**Crystals with the rutile structure: density and lattice parameter a**

The chgnet package calculations at the CHGNet 0.3.0 level gave the density and lattice parameter a of the 9 crystals with the rutile structure listed here. Mean atomic masses are taken from the formula and were not calculated.

| crystal | density (g/cm³) | mean atomic mass (u) | a (Å) |
|---|---|---|---|
| Hf2N | 13.197 | 123.7 | 5.3172 |
| RuSe2 | 6.960 | 86.3 | 5.5972 |
| Zr2N | 6.627 | 65.5 | 5.4733 |
| PdF2 | 5.773 | 48.1 | 4.7506 |
| RuO2 | 6.848 | 44.4 | 4.5171 |
| MoO2 | 5.805 | 42.6 | 4.7602 |
| TiS2 | 3.187 | 37.3 | 5.8266 |
| Ti2N | 4.927 | 36.6 | 4.9249 |
| MnF2 | 3.747 | 31.0 | 4.9648 |

Knowing the lattice parameter a of a crystal in this table says little about its mean atomic mass. The lattice parameter a is largest for TiS2 (5.8266 Å) and smallest for RuO2 (4.5171 Å). The lattice parameter a shows no steady direction in the series Ti2N 4.9249 Å, Zr2N 5.4733 Å, Hf2N 5.3172 Å, where one element moves down a group.